## Effective hole mass, effective electron mass and minimum direct gap in crystals of three elements, calculated values

The table lists the effective hole mass, effective electron mass and minimum direct gap of 8 crystals of three elements, calculated with PBEsol in Elk. Before these calculations, the structures had been relaxed with LDA. Mean atomic masses come from the chemical formulas, not from the calculations.

```
crystal	structure	mean atomic mass (u)	hole mass (mₑ)	electron mass (mₑ)	minimum direct gap (eV)
Al2SbAs	R3m	63	0.2	0.105	0.492
MgZnSe2	R3m	62	0.3	0.131	1.699
NaICl2	R-3m	55	1.3	0.769	2.254
CsLiO	P6_3/mmc	52	0.8	0.458	1.907
LiICl2	R-3m	51	1.2	1.280	1.952
ScInN2	R-3m	47	0.4	0.698	2.739
NaBrF	I4/mmm	41	1.0	0.634	1.005
NaLiO	P6_3/mmc	15	1.4	0.423	3.425
```

The minimum direct gap ranges from 0.492 eV for Al2SbAs to 3.425 eV for NaLiO. Crystals with a larger effective hole mass tend to have a larger minimum direct gap, though not in every case. Compared with ScInN2, LiICl2 has the larger effective hole mass (1.2 mₑ against 0.4 mₑ) and still the smaller minimum direct gap (1.952 eV against 2.739 eV). Crystals that contain lithium, 3 in number, average 2.428 eV in minimum direct gap. The remaining ones average 1.638 eV.